This table holds calculated values, not measured ones: the electron affinity, ionisation energy and band gap of 10 films with (11-20) faces, obtained with rev-vdW-DF2 in CP2K. The crystal structures used here had already been relaxed with PBE.

| crystal | crystal structure | film | electron affinity (eV) | ionisation energy (eV) | band gap (eV) |
|---|---|---|---|---|---|
| InAuTeSe(11-20) | R3m | 6.8 Å | 4.77 | 5.005 | 0.235 |
| InBP2(11-20) | R3m | 7.4 Å | 4.55 | 5.194 | 0.643 |
| ZnHgS2(11-20) | P3m1 | 6.0 Å | 4.46 | 6.147 | 1.692 |
| Zn3Cd2S5(11-20) | R3m | 6.0 Å | 4.20 | 6.263 | 2.058 |
| AlBPN(11-20) | P3m1 | 4.8 Å | 4.18 | 5.669 | 1.490 |
| Zn4CdSe5(11-20) | R3m | 4.1 Å | 3.81 | 5.967 | 2.160 |
| Cd3TeS2(11-20) | P-3m1 | 4.0 Å | 3.79 | 5.774 | 1.982 |
| SiGe2Sn(11-20) | P3m1 | 8.3 Å, H-capped | 3.60 | 4.846 | 1.250 |
| SrIn2P2(11-20) | P6_3/mmc | 8.3 Å | 3.50 | 3.844 | 0.349 |
| SiGe(11-20) | wurtzite | 5.9 Å, H-capped | 2.96 | 5.264 | 2.301 |

On the whole, the band gap is larger where the ionisation energy is higher, though not in every case. Compare ZnHgS2(11-20) with SiGe(11-20). Although ZnHgS2(11-20) has the higher ionisation energy, 6.147 eV against 5.264 eV, its band gap of 1.692 eV is smaller than that of SiGe(11-20), 2.301 eV.